### Minimum direct gaps across crystals of three elements

Below you'll find minimum direct gaps for 13 crystals of three elements. These are calculated values. I used FLEUR with WC. The structures were relaxed with PBEsol before these calculations. I didn't calculate the mean atomic mass. It's taken from the formula of each crystal.

| crystal | structure | minimum direct gap (eV) | mean atomic mass (u) |
|---|---|---|---|
| AlBO3 | R-3c | 5.9 | 17.16 |
| ScAlN2 | R-3m | 2.5 | 24.99 |
| CaTiO3 | cubic perovskite | 2.3 | 27.19 |
| NaLi2As | Heusler | 1.6 | 27.95 |
| Mg4Zn3O7 | R3m | 2.3 | 28.95 |
| AlGa3O6 | R3 | 3.5 | 33.21 |
| Y2Ga3N5 | I4/mmm | 0.4 | 45.70 |
| ZrSn3O8 | I-42m | 2.0 | 47.95 |
| CsNaF2 | R-3m | 5.7 | 48.47 |
| AlGa2As3 | I-4m2 | 0.8 | 65.20 |
| ZnHgS2 | R3m | 0.3 | 82.52 |
| ZnCdSe2 | P3m1 | 0.6 | 83.93 |
| Pb2TeS | R-3m | 0.4 | 143.51 |

The minimum direct gap ranges from 0.3 eV for ZnHgS2 to 5.9 eV for AlBO3. Crystals with a larger minimum direct gap mostly have a lower mean atomic mass. It's a tendency, not a rule. Compare CsNaF2 with NaLi2As. CsNaF2 has a larger minimum direct gap (5.7 eV against 1.6 eV). Its mean atomic mass, though, is higher: 48.47 u against 27.95 u. AlGa3O6 and CaTiO3 are another exception. AlGa3O6 has the larger minimum direct gap, 3.5 eV against 2.3 eV. Still, its mean atomic mass is higher, 33.21 u against 27.19 u. The 5 crystals that contain oxygen have a mean minimum direct gap of 3.2 eV. The others average 1.5 eV.